**Calculated minimum direct gaps of crystals that contain sodium**

The values in the table are not measured but calculated: minimum direct gaps for 6 crystals that contain sodium, obtained with vdW-DF-cx in VASP. A relaxation with PBEsol preceded these calculations and provided the crystal structures. The mean atomic mass in the table is simply derived from the formula of each crystal.

\begin{tabular}{lrrr}
\hline
crystal & structure & mean atomic mass (u) & minimum direct gap (eV) \\
\hline
Na6BiSb & P-6m2 & 58.6 & 0.1 \\
Na2CdSnTe4 & I-42m & 98.4 & 0.4 \\
Na2CdSnS4 & I-42m & 50.7 & 2.1 \\
NaLiTa2O6 & R32 & 48.8 & 3.1 \\
Na2PNO6 & Pm & 18.7 & 3.1 \\
NaF & rock salt & 21.0 & 6.6 \\
\hline
\end{tabular}

On the whole, the mean atomic mass decreases as the minimum direct gap increases. Check Na2CdSnTe4 and Na6BiSb for yourself. Na2CdSnTe4 has the larger minimum direct gap (0.4 eV, against 0.1 eV for Na6BiSb), yet its mean atomic mass (98.4 u) is higher than that of Na6BiSb (58.6 u). The minimum direct gap ranges from 0.1 eV for Na6BiSb up to 6.6 eV for NaF.